Calculated extinction coefficient at 193 nm and density of crystals that contain tin

This memo covers 8 crystals that contain tin. Their extinction coefficient at 193 nm and density were calculated with VASP using PBEsol, and the results are tabulated below.

<table>
<tr><th>crystal</th><th>extinction coefficient at 193 nm</th><th>density (g/cm³)</th></tr>
<tr><td>SiSn6O8 (F-43m)</td><td>1.30</td><td>5.299</td></tr>
<tr><td>GeSnO3 (cubic perovskite)</td><td>1.32</td><td>6.166</td></tr>
<tr><td>Ca12Si3SnO4 (Im-3m)</td><td>1.55</td><td>3.005</td></tr>
<tr><td>Sn2TeSe (P4/nmm)</td><td>1.90</td><td>6.421</td></tr>
<tr><td>Cu2HgSnSe4 (I-42m)</td><td>1.94</td><td>6.532</td></tr>
<tr><td>Mg2Ag4GeSnSe8 (C2)</td><td>1.94</td><td>5.211</td></tr>
<tr><td>TiTaSn2O6 (Fm-3m)</td><td>1.95</td><td>7.463</td></tr>
<tr><td>AgAuSn8 (C222)</td><td>2.01</td><td>8.363</td></tr>
</table>

- There is a general tendency for the density to be higher where the extinction coefficient at 193 nm is higher.
- Compare Ca12Si3SnO4 with SiSn6O8: extinction coefficient at 193 nm 1.55 against 1.30, density 3.005 g/cm³ against 5.299 g/cm³. Here the higher extinction coefficient at 193 nm comes with a lower density, contrary to the tendency.
- Mg2Ag4GeSnSe8 and GeSnO3 are a further exception: Mg2Ag4GeSnSe8 has the higher extinction coefficient at 193 nm (1.94 against 1.32), yet its density, at 5.211 g/cm³, is lower than that of GeSnO3 at 6.166 g/cm³.
- Splitting the table, the 4 crystals that contain oxygen give a mean extinction coefficient at 193 nm of 1.53 and the others 1.95.